For 7 crystals that contain niobium, we calculated the volume per atom, density and density of states near the Fermi level with PBEsol, using GPAW 26.7.0. The results are collected in the following table.

| crystal | volume per atom (Å³) | density (g/cm³) | DOS within 0.2 eV of the Fermi level (states/eV per atom) |
|---|---|---|---|
| Hf3Nb2 (P3m1) | 20.1 | 11.92 | 1.339 |
| NbRu2 (cubic Laves) | 15.1 | 10.80 | 1.198 |
| ZrHfNbSe6 (P3m1) | 21.9 | 7.04 | 0.880 |
| TaNbRu2 (P4/mmm) | 15.6 | 12.70 | 0.879 |
| NbZn2Fe (P4/mmm) | 13.9 | 8.35 | 0.526 |
| NbAl6W (C2/m) | 15.3 | 5.95 | 0.418 |
| CaNbO3 (cubic perovskite) | 12.6 | 4.78 | 0.233 |

Looking at the density column, the values range from 4.78 g/cm³ for CaNbO3 up to 12.70 g/cm³ for TaNbRu2. Crystals with a higher density of states near the Fermi level mostly have a higher density as well. An exception: NbRu2 has a density of states near the Fermi level of 1.198 states/eV per atom and TaNbRu2 one of 0.879 states/eV per atom, so the density of states near the Fermi level of NbRu2 is higher. Even so, the density of NbRu2 (10.80 g/cm³) is lower than that of TaNbRu2 (12.70 g/cm³). Although ZrHfNbSe6 and TaNbRu2 are close in density of states near the Fermi level, at 0.880 states/eV per atom and 0.879 states/eV per atom, their density is quite different (7.04 g/cm³ and 12.70 g/cm³).